Calculations with PET-MAD-S 1.6+D3(BJ), run in UPET, supplied the volumes per atom of the 18 crystals of space group Fd-3m collected in the table below. Unlike the other columns, the mean atomic mass needs no calculation of this kind, since it comes straight from the formula.

| crystal | volume per atom (Å³) | mean atomic mass (u) |
|---|---|---|
| Hf3N4 | 12.985 | 84.5 |
| HfS2 | 22.616 | 80.9 |
| TaAgO3 | 13.984 | 67.4 |
| SnS2 | 23.053 | 60.9 |
| Sn3N4 | 13.056 | 58.9 |
| La2Sn2O7 | 13.902 | 57.0 |
| SnO2 | 28.323 | 50.2 |
| AgNbO3 | 14.009 | 49.8 |
| Zr3N4 | 13.439 | 47.1 |
| La2Ti2O7 | 12.755 | 44.1 |
| VAgO3 | 11.835 | 41.4 |
| Ge3N4 | 9.775 | 39.1 |
| AgPO3 | 9.600 | 37.4 |
| GeO2 | 20.561 | 34.9 |
| Li2BrCl | 18.069 | 32.3 |
| TiO2 | 24.060 | 26.6 |
| Si3N4 | 8.154 | 20.0 |
| SiO2 | 16.835 | 20.0 |

The volume per atom spans a range from 8.154 Å³ for Si3N4 up to 28.323 Å³ for SnO2. Knowing the volume per atom of a crystal here says little about its mean atomic mass, as the two do not follow each other in any clear way.